For 10 crystals of space group R-3m, the maximum zone-centre phonon frequency without LO shift, volume per atom and minimum optical phonon frequency were calculated with PET-OMat-S using UPET, and the results are collected in the following table. The column for the mean atomic mass requires no calculation, as its values are determined by the chemical formula alone.

```
crystal  max. phonon at Γ, no LO shift (cm⁻¹)  volume per atom (Å³)  min. optical phonon at Γ (cm⁻¹)  mean atomic mass (u)
NbMoN2                                  517.9                10.568                          −242.30                 54.22
Zr4HfN5                                 510.6                12.043                            86.11                 61.34
Ti2C                                    646.7                13.325                           254.25                 35.91
Ru6GeSn                                 287.1                14.951                            71.09                 99.72
Hf2C                                    588.3                16.478                           126.24                123.00
MgHf                                    220.2                22.091                           103.24                101.40
Cd5Se4S                                 207.8                23.157                           −35.67                 91.00
CdSnSe2                                 132.6                25.878                            41.19                 97.27
CuAu3I4                                 114.0                26.353                           −41.67                145.26
TlBiS2                                  235.9                27.717                            37.23                119.37
```

The volume per atom and the maximum zone-centre phonon frequency without LO shift broadly move in opposite directions. Where the volume per atom is larger, the maximum zone-centre phonon frequency without LO shift is usually lower. The trend does not hold for every pair. For Ti2C the volume per atom is 13.325 Å³, larger than the 10.568 Å³ of NbMoN2, but the maximum zone-centre phonon frequency without LO shift of Ti2C is 646.7 cm⁻¹, which is higher than the 517.9 cm⁻¹ found for NbMoN2. The volume per atom ranges from 10.568 Å³ for NbMoN2 to 27.717 Å³ for TlBiS2. In the table of phonon frequencies, a negative value stands for an imaginary frequency. Such a mode indicates that the structure is not stable in this form.